### Calculated formation energy and degree of spin polarisation near the Fermi level for crystals of space group Pmm2 that contain nickel

Calculations with PBE in SIESTA gave the formation energy and degree of spin polarisation near the Fermi level of the 14 crystals of space group Pmm2 that contain nickel listed here. Calculations of this kind did not show whether all of these crystals can be made, and some of them exist only on paper.

\begin{tabular}{lrr}
\hline
crystal & formation energy (eV/atom) & degree of spin polarisation (\%) \\
\hline
CoNiCuIr & 0.077 & 7.7 \\
MnCo2Ni & 0.048 & 8.5 \\
FeNi2Rh & -0.071 & 10.6 \\
MnFeCo2Ni4 & -0.061 & 39.4 \\
MnNi2Pt & -0.140 & 45.0 \\
Fe2Ni3Pt3 & -0.178 & 55.7 \\
FeCoNi2 & -0.071 & 58.6 \\
Fe2Co2Ni3Pt & -0.108 & 58.8 \\
MnCoNi3Pt3 & -0.169 & 60.4 \\
CoNiCu2 & 0.113 & 62.9 \\
CoNi3PdPt3 & -0.060 & 64.0 \\
FeCoNi3Pt3 & -0.125 & 71.5 \\
CoNi2Pt & -0.022 & 74.3 \\
Ni2PdPt & -0.013 & 78.1 \\
\hline
\end{tabular}

Of the crystals listed, Ni2PdPt had the highest degree of spin polarisation near the Fermi level, 78.1 %, and CoNiCuIr had the lowest degree of spin polarisation near the Fermi level, 7.7 %. In these data, the formation energy did not follow the degree of spin polarisation near the Fermi level in any recognisable way. Although the degree of spin polarisation near the Fermi level of CoNiCu2 (62.9 %) was close to that of CoNi3PdPt3 (64.0 %), the formation energy differed markedly between them, 0.113 eV/atom against -0.060 eV/atom.